Calculated electronic permittivity and lattice parameter c of crystals of space group C222 that contain oxygen

Listed below are 11 crystals of space group C222 that contain oxygen together with their electronic permittivity and lattice parameter c, as calculated with PBEsol in VASP 6.6.1.

```
crystal,electronic relative permittivity,c (Å)
Si2CO6,2.6,5.2607
TiSn2O6,3.0,6.4696
HfSi3O8,3.6,5.1441
HfSn3O8,4.1,5.6385
GeSn3O8,4.2,5.5857
ZrGe2SnO8,4.3,5.4479
ZrHf2TiO8,4.8,5.5607
ZrTiGe2O8,4.8,5.3203
ZrHfTi2O8,5.5,5.4917
HfTi3O8,6.0,5.4034
Ti3GeO8,6.0,5.2923
```

Knowing the electronic permittivity of a crystal here tells us little about its lattice parameter c, since the two do not appear to be related in any clear way. Averaged over the 6 crystals that contain titanium, the electronic permittivity is 5.0, compared with 3.8 for the remaining ones.